**Calculated lattice parameter b and Poisson's ratio for crystals of space group Imma that contain oxygen**

For 7 crystals of space group Imma that contain oxygen, the lattice parameter b and Poisson's ratio given here were computed with MACE-MPA-0+D3(BJ), using MACE.

| crystal | b (Å) | Poisson's ratio |
|---|---|---|
| ScZnAlO4 | 6.0911 | 0.305 |
| KNbWO6 | 7.3617 | 0.203 |
| Y2Cu2SeSO2 | 5.4663 | 0.312 |
| ZnAlInO4 | 6.1616 | 0.307 |
| ZnAlGaO4 | 5.8825 | 0.302 |
| LaYI2O2 | 5.6965 | 0.195 |
| ScZnGaO4 | 6.1594 | 0.321 |

Plotted against each other, the Poisson's ratio and the lattice parameter b of these crystals scatter without a clear trend. Taking only the 4 crystals that contain zinc, the Poisson's ratio averages 0.309, whereas the others average 0.237.